### Computed density, volume per atom and formation energy: crystals that contain aluminium

The density, volume per atom and formation energy of 14 crystals that contain aluminium in this table come from PBEsol calculations in SIESTA.

| crystal | structure | density (g/cm³) | volume per atom (Å³) | formation energy (eV/atom) |
|---|---|---|---|---|
| AlSbP2 | Cm | 3.7 | 23.49 | -0.08 |
| LaZrAl8 | C2/m | 3.8 | 19.42 | -0.19 |
| AlCo4Ge3 | R3 | 8.3 | 11.96 | -0.33 |
| Al4SbAs2P | P-42m | 3.5 | 24.13 | -0.37 |
| AlRhRu | I4mm | 9.5 | 13.48 | -0.38 |
| GaAl3As4 | P-43m | 4.0 | 23.19 | -0.42 |
| Al2B3P3N2 | Cm | 2.9 | 11.95 | -0.52 |
| HfAlPd2 | P4/mmm | 11.1 | 15.68 | -0.80 |
| YAl3N4 | Pm | 3.8 | 12.19 | -1.57 |
| ScAl3N4 | Pm | 3.3 | 11.39 | -1.70 |
| Sc6AlInN8 | C2/m | 4.9 | 11.10 | -1.88 |
| BaAl2SnO6 | P4/mmm | 6.2 | 10.83 | -2.39 |
| SrZrAl2O6 | P4/mmm | 5.4 | 10.06 | -3.14 |
| La2ScAlO6 | R-3 | 6.2 | 11.95 | -3.57 |

A higher formation energy is mostly found in crystals whose volume per atom is larger. Compare GaAl3As4 and AlCo4Ge3: the volume per atom is larger for GaAl3As4 (23.19 Å³, against 11.96 Å³), but the formation energy is lower (-0.42 eV/atom, against -0.33 eV/atom). With almost equal volume per atom (11.96 Å³ and 11.95 Å³), AlCo4Ge3 and La2ScAlO6 still differ in formation energy, at -0.33 eV/atom and -3.57 eV/atom. Split by whether they contain phosphorus, the crystals give mean volume per atom values of 19.86 Å³ (3 crystals) and 13.75 Å³ (the rest). The volume per atom is largest for Al4SbAs2P, at 24.13 Å³, and smallest for SrZrAl2O6, at 10.06 Å³. Calculations of this kind leave open whether all these crystals can be made. Some exist only on paper.